**Table of mean nearest-neighbour distance and density of states near the Fermi level for films with (100) faces**

The table lists 10 films with (100) faces. For each, it gives the mean nearest-neighbour distance and density of states near the Fermi level. All values were calculated with PBEsol in SIESTA.

| crystal | crystal structure | film | mean nearest-neighbour distance (Å) | DOS within 0.2 eV of the Fermi level (states/eV per atom) |
|---|---|---|---|---|
| ZnCu2(100) | I4/mmm | 3.9 Å | 2.4882 | 0.3 |
| NbW3Mo(100) | – | 13 Å, Nb at the surface | 2.6734 | 0.7 |
| NiCu2(100) | Immm | 5.0 Å | 2.4089 | 1.2 |
| CoNiSi4(100) | C2/m | 12.3 Å | 2.2916 | 0.3 |
| NiPdGe2(100) | Pmn2_1 | 7.0 Å | 2.3782 | 0.5 |
| SrRu2As2(100) | I4/mmm | 4.2 Å | 2.5430 | 1.0 |
| RhRu5(100) | C2/m | 19.6 Å | 2.6169 | 1.2 |
| Ni2Cu3(100) | C2/m | 3.6 Å | 2.3716 | 1.2 |
| W4Mo(100) | – | 13 Å, W at the surface | 2.6262 | 0.7 |
| PdPtSi(100) | I-4m2 | 8.0 Å | 2.4152 | 0.4 |

NbW3Mo(100) has the largest mean nearest-neighbour distance in the table, at 2.6734 Å. CoNiSi4(100) has the smallest, at 2.2916 Å. The density of states near the Fermi level and the mean nearest-neighbour distance show no clear relation in this table.